## Computed band gap, effective electron mass, mean nearest-neighbour distance and formation energy for a set of crystals that contain yttrium

Here we look at 11 crystals that contain yttrium. Their band gap, effective electron mass, mean nearest-neighbour distance and formation energy, as listed below, are results of calculations with PBEsol, performed in Quantum ESPRESSO 7.5.

| crystal | structure | band gap (eV) | electron mass (mₑ) | mean nearest-neighbour distance (Å) | formation energy (eV/atom) |
|---|---|---|---|---|---|
| Ba3Y2O6 | I4/mmm | 2.62 | 1.291 | 2.28 | −3.0334 |
| YSc3Al2O9 | P3m1 | 2.95 | 1.244 | 2.06 | −3.1773 |
| YTlBr4 | Cmmm | 2.76 | 0.849 | 2.83 | −1.6417 |
| LaYAl2Se6 | R32 | 0.65 | 0.777 | 2.59 | −1.2512 |
| YZnSiN3 | Cc | 2.17 | 0.630 | 1.86 | −1.1518 |
| LaYSe3 | P3m1 | 1.50 | 0.507 | 2.89 | −1.8519 |
| RbYTe2 | R-3m | 1.13 | 0.450 | 3.20 | −1.3909 |
| Y3AlO6 | Cm | 3.78 | 0.445 | 2.01 | −3.3961 |
| LiYSe2 | R-3m | 1.33 | 0.399 | 2.80 | −1.7223 |
| YAlGa2P4 | Pm | 0.85 | 0.118 | 2.39 | −0.4958 |
| YAlIn2N4 | Pmm2 | 0.30 | 0.092 | 2.22 | −0.5835 |

Among these crystals, the band gap is largest for Y3AlO6 and smallest for YAlIn2N4, with values of 3.78 eV and 0.30 eV respectively. The table suggests an inverse connection between band gap and formation energy. Crystals with a larger band gap usually show a lower formation energy. The trend does not hold for YTlBr4 and LaYSe3. Although the band gap of YTlBr4 is larger (2.76 eV compared with 1.50 eV), its formation energy of −1.6417 eV/atom is higher than the −1.8519 eV/atom of LaYSe3. It is worth knowing that PBEsol usually gives band gaps smaller than those found in measurements.